# Band gap and ionisation energy in a set of films with (010) faces

The table below gives the band gap and ionisation energy of 6 films with (010) faces. I calculated all values with optB88-vdW in CP2K 2026.2. The structures used here had previously been relaxed with PBEsol.

| crystal | crystal structure | film | band gap (eV) | ionisation energy (eV) |
|---|---|---|---|---|
| HfTiO4(010) | Pc | 15.8 Å | 3.15 | 8.24 |
| Al2O3(010) | Pbcn | 7.2 Å | 2.42 | 6.69 |
| ZnCd2Te3(010) | Imm2 | 6.7 Å | 1.63 | 5.21 |
| AlBN2(010) | Cm | 8.2 Å | 2.03 | 4.99 |
| YSc3InN5(010) | Imm2 | 4.6 Å | 1.14 | 3.97 |
| Y4InN5(010) | Immm | 7.3 Å | 0.85 | 3.71 |

Crystals with a larger band gap mostly have a higher ionisation energy as well. Compared with ZnCd2Te3(010), AlBN2(010) has a larger band gap, 2.03 eV against 1.63 eV. Its ionisation energy, however, is lower: 4.99 eV for AlBN2(010) and 5.21 eV for ZnCd2Te3(010). The 3 crystals that contain nitrogen have a mean band gap of 1.34 eV, and the others one of 2.40 eV.